Calculated surface energy and mean nearest-neighbour distance of films that contain magnesium

Listed below are 13 films that contain magnesium, each with its surface energy and mean nearest-neighbour distance, all calculated with rigid-ion Morse as implemented in LAMMPS 22 Jul 2025.

```
crystal	crystal structure	film	surface energy (J/m²)	mean nearest-neighbour distance (Å)
CaMgO2(10-10)	R-3m	4.6 Å	1.528	2.09
MgSnO3(0001)	R-3	14.1 Å	0.981	2.01
Mg2Sn3O8(100)	C2/m	14.8 Å	0.599	2.00
MgO(11-20)	P6_3/mmc	3.5 Å	1.142	1.99
Mg2ZnO3(100)	P2_1/m	10.2 Å	2.741	1.99
MgCo3O4(100)	C2/m	9.5 Å	2.503	1.98
MgZn4O5(100)	I-4	14.4 Å	2.003	1.95
MgZnO2(100)	Pmn2_1	9.8 Å	1.272	1.94
MgCoO2(100)	Pmn2_1	6.6 Å	1.238	1.94
Mg3Zn2O5(100)	C2/m	4.4 Å	2.913	1.92
Mg2Ge3O8(100)	C2/m	9.7 Å	0.935	1.86
MgGeO3(11-20)	R-3	7.4 Å	1.889	1.83
MgSiO3(100)	C2/m	5.2 Å	1.170	1.76
```

Within this set, the highest surface energy belongs to Mg3Zn2O5(100) (2.913 J/m²), while the lowest surface energy is found for Mg2Sn3O8(100) (0.599 J/m²). The table offers no clear connection between the mean nearest-neighbour distance of a crystal and its surface energy.

A similar mean nearest-neighbour distance does not guarantee a similar surface energy: Mg2Sn3O8(100) and Mg2ZnO3(100), at 2.00 Å and 1.99 Å, have a surface energy of 0.599 J/m² and 2.741 J/m² respectively. The mean surface energy is 2.232 J/m² among the 4 crystals that contain zinc and 1.332 J/m² among those that do not.